# Computed volumes per atom of selected crystals of space group C222_1

For 16 crystals of space group C222_1, the volumes per atom were calculated with VASP at the PBEsol level. The results are given in the table. The column for the mean atomic mass is given by the formula and does not depend on the calculations.

| crystal | mean atomic mass (u) | volume per atom (Å³) |
|---|---|---|
| CsCuI3 | 115.4 | 36.13 |
| SnSe2 | 92.2 | 34.22 |
| Ga2InSb3 | 103.3 | 30.52 |
| In3SbP2 | 88.0 | 28.16 |
| In3As2P | 87.5 | 27.27 |
| Al3SbAs2 | 58.8 | 24.90 |
| YGaSb2 | 100.5 | 24.59 |
| TiO2 | 26.6 | 24.20 |
| RbLaSi4 | 56.1 | 23.16 |
| Al2GaP3 | 36.1 | 20.35 |
| GeSnF4 | 44.6 | 16.63 |
| SnSiO4 | 35.1 | 16.24 |
| La3TaO7 | 64.5 | 14.88 |
| Na2HgSiO4 | 42.3 | 14.54 |
| Ti2Si3Ge | 42.1 | 14.22 |
| SrMnO3 | 38.1 | 11.56 |

A higher mean atomic mass is, in most cases, accompanied by a larger volume per atom. Not every pair fits. For La3TaO7 the mean atomic mass is 64.5 u and the volume per atom is 14.88 Å³. For TiO2 they are 26.6 u and 24.20 Å³. The volume per atom of La3TaO7 is smaller, although its mean atomic mass is higher. Of all entries, CsCuI3 has the largest volume per atom and SrMnO3 the smallest, with 36.13 Å³ and 11.56 Å³ respectively. The 5 crystals that contain oxygen have a mean volume per atom of 16.28 Å³, while the mean for the others is 25.47 Å³.